### Crystals of two elements: minimum direct gaps

For 9 crystals of two elements, the table gives the minimum direct gaps as calculated with PBE in VASP 6.6.1. All structures here are relaxed beforehand with PBEsol. The column of mean atomic mass needs no calculation. We read it off the formula.

```
crystal	structure	minimum direct gap (eV)	mean atomic mass (u)
BeO	P4_2/mnm	7.279	12.5
MgO2	R-3m	2.467	18.8
Sc2O3	Ia-3	3.907	27.6
ZrO2	P4_2/mnm	3.665	41.1
Si4Sn	C2/m	0.512	46.2
SnO2	rutile	1.049	50.2
SiGe	Ama2	0.436	50.4
AgCl	wurtzite	1.202	71.7
ZnSe2	Pa-3	0.885	74.4
```

The minimum direct gap and the mean atomic mass mostly move in opposite directions in this table. AgCl and Si4Sn break the tendency. The minimum direct gap is larger for AgCl (1.202 eV, against 0.512 eV), while the mean atomic mass is higher for AgCl (71.7 u, against 46.2 u). We find a further counterexample in ZnSe2 and SiGe. The minimum direct gap of ZnSe2 is larger (0.885 eV compared with 0.436 eV), but the mean atomic mass of ZnSe2 is higher than that of SiGe, at 74.4 u against 50.4 u. The minimum direct gap ranges from 0.436 eV for SiGe to 7.279 eV for BeO. If we take the 5 crystals that contain oxygen, their minimum direct gap averages 3.673 eV. The rest average 0.759 eV.